The table below lists maximum atomic spin moment, formation energy and volume per atom for 7 crystals of space group P-3m1, calculated with PBE+U in VASP. Mean atomic mass comes directly from the chemical formula, not from the calculations.

| crystal | max. spin moment of an atom (μB) | formation energy (eV/atom) | mean atomic mass (u) | volume per atom (Å³) |
|---|---|---|---|---|
| K3V2CrO8 | 2.9 | -2.39 | 28.51 | 15.3 |
| Sr5V3Ni2O14 | 1.8 | -2.54 | 38.85 | 13.4 |
| K2Ni2Sb2O7 | 2.0 | -1.49 | 42.39 | 18.7 |
| Nb6MnTl2O18 | 3.0 | -2.71 | 48.49 | 15.5 |
| Ba5V3Fe2O14 | 4.1 | -2.67 | 48.96 | 14.8 |
| Rb2Ni2Sb2O7 | 2.0 | -1.48 | 49.53 | 19.7 |
| Cs2Ni2Sb2O7 | 2.0 | -1.48 | 56.82 | 21.1 |

- Volume per atom and formation energy tend to rise together: where volume per atom is larger, formation energy is usually higher.
- Nb6MnTl2O18 and Sr5V3Ni2O14 run against this tendency. Nb6MnTl2O18 has the larger volume per atom, 15.5 Å³ against 13.4 Å³, yet its formation energy is lower: -2.71 eV/atom against -2.54 eV/atom.
- Down the group, volume per atom rises at each step: K2Ni2Sb2O7 18.7 Å³, Rb2Ni2Sb2O7 19.7 Å³, Cs2Ni2Sb2O7 21.1 Å³.